The table collects MEAM results from LAMMPS 22 Jul 2025 for the mean nearest-neighbour distance and surface energy of 8 films with (10-11) faces.

```
crystal        crystal structure    film  mean nearest-neighbour distance (Å)  surface energy (J/m²)
MgAl4(10-11)                R-3m   5.0 Å                                 2.80                    0.8
Cu(10-11)                    hcp   9.8 Å                                 2.51                    1.3
Cu4Pt(10-11)                R-3m   6.8 Å                                 2.50                    1.4
NiPd(10-11)                 R-3m   9.3 Å                                 2.53                    1.5
Ni2Cu3(10-11)               R-3m   6.4 Å                                 2.47                    1.6
CuPt(10-11)                 R-3m   9.2 Å                                 2.57                    1.7
Ni4Pd(10-11)                R-3m   6.6 Å                                 2.46                    1.8
Rh(10-11)                    hcp  10.3 Å                                 2.68                    2.7
```

MgAl4(10-11) has the largest mean nearest-neighbour distance in the table (2.80 Å), and Ni4Pd(10-11) has the smallest mean nearest-neighbour distance (2.46 Å). Across the table, the surface energy does not follow the mean nearest-neighbour distance in any clear way.